For 10 crystals with the cubic perovskite structure, we calculated the lattice parameter a and density with PET-OMat-S, using UPET. The results are collected in the table below. The mean atomic mass is given for reference and follows from the formula, not from the calculations.

\begin{tabular}{lrrr}
\hline
crystal & mean atomic mass (u) & a (Å) & density (g/cm³) \\
\hline
SrIrO3 & 66 & 4.0071 & 8.5 \\
SmNiO3 & 51 & 3.7944 & 7.8 \\
MnTlF3 & 63 & 4.3149 & 6.5 \\
CaHfO3 & 53 & 4.1005 & 6.4 \\
GeSnO3 & 48 & 4.0579 & 5.9 \\
CaSnO3 & 41 & 4.0671 & 5.1 \\
CsMgF3 & 43 & 4.2543 & 4.6 \\
CsSrF3 & 56 & 4.8306 & 4.1 \\
CsCaF3 & 46 & 4.5819 & 4.0 \\
NaCaF3 & 24 & 4.4345 & 2.3 \\
\hline
\end{tabular}

A higher density is mostly accompanied by a smaller lattice parameter a in this set, though not in every case. Compared with CaSnO3, MnTlF3 has a higher density (6.5 g/cm³ versus 5.1 g/cm³) but a lattice parameter a that is larger (4.3149 Å versus 4.0671 Å), contrary to the general tendency. The 5 crystals that contain oxygen have a mean lattice parameter a of 4.0054 Å, the others one of 4.4832 Å.